### Maximum atomic spin moment and distance to the site's neighbours in a set of point defects in crystals that contain nickel

We list 9 point defects in crystals that contain nickel in the table below. Each row shows the maximum atomic spin moment and distance to the site's neighbours of one crystal. These values were computed with r2SCAN in the unnamed code.

| crystal | crystal structure | defect | max. spin moment of an atom (μB) | mean distance to neighbours (Å) |
|---|---|---|---|---|
| LaNiO3 | R-3c | H-doped, cell of 40 atoms | 1.2 | 1.81 |
| Ni2SiO4 | spinel | Pt-doped, cell of 28 atoms | 1.7 | 2.23 |
| ZrNi2Si2 | I4/mmm | Co-doped, cell of 25 atoms | 1.1 | 2.25 |
| Rb4Ni3Pd3S8 | C2 | Ga-doped, cell of 36 atoms | 0.8 | 2.34 |
| FeCoNi | P3m1 | Zn-doped, cell of 27 atoms | 2.9 | 2.52 |
| MnFe2NiB2 | Fmm2 | Cu-doped, cell of 36 atoms | 2.9 | 2.53 |
| MnNi3 | Cu3Au type | Fe-doped, cell of 32 atoms | 3.6 | 2.53 |
| Ni3Pt | Cu3Au type | Mn-doped, cell of 32 atoms | 3.8 | 2.59 |
| MnFeNi3Pd3 | Pmmm | 8.33% Li | 4.0 | 2.68 |

Among these crystals, the distance to the site's neighbours is largest for MnFeNi3Pd3 with 8.33% Li (2.68 Å). It is smallest for H-doped LaNiO3 (1.81 Å). The table shows a tendency. The distance to the site's neighbours mostly grows with the maximum atomic spin moment. H-doped LaNiO3 and Ga-doped Rb4Ni3Pd3S8 go against this tendency. The maximum atomic spin moment of H-doped LaNiO3 is larger, at 1.2 μB against 0.8 μB. Yet its distance to the site's neighbours is smaller, at 1.81 Å against 2.34 Å. Consider the 3 crystals that contain manganese. Their distance to the site's neighbours has a mean of 2.58 Å. The other crystals have a mean distance to the site's neighbours of 2.29 Å.